### Band gap and effective hole mass for a set of crystals of four elements

For 8 crystals of four elements, band gap and effective hole mass were computed with CP2K 2026.2 at the LDA level and are collected below. Before the present calculations, each structure was relaxed with PBEsol. The formula alone determines the mean atomic mass listed in the table.

| crystal | band gap (eV) | mean atomic mass (u) | hole mass (mₑ) |
|---|---|---|---|
| ScAl2B2N5 (R3m) | 2.3 | 19.06 | 0.8 |
| ScInB2O6 (R-3) | 4.0 | 27.74 | 1.5 |
| ScAl2GaN4 (P3m1) | 2.8 | 28.08 | 0.8 |
| Sc6AlInN8 (P-42m) | 2.1 | 32.72 | 2.9 |
| LaSc5GaN7 (Cm) | 0.3 | 37.96 | 0.8 |
| Ga2InBiO6 (R3) | 1.5 | 55.92 | 1.7 |
| Ga4InAs2P3 (Cm) | 0.6 | 63.65 | 0.1 |
| K3La2YTe6 (C2/m) | 1.3 | 104.13 | 0.4 |

Where the mean atomic mass is higher, the band gap is usually smaller. For K3La2YTe6 and LaSc5GaN7, the trend is reversed: 104.13 u against 37.96 u in mean atomic mass, but 1.3 eV against 0.3 eV in band gap, so the band gap of K3La2YTe6 is larger. We find the smallest band gap for LaSc5GaN7, 0.3 eV, and the largest for ScInB2O6, 4.0 eV. The 5 crystals that contain scandium have a mean band gap of 2.3 eV, the others 1.1 eV.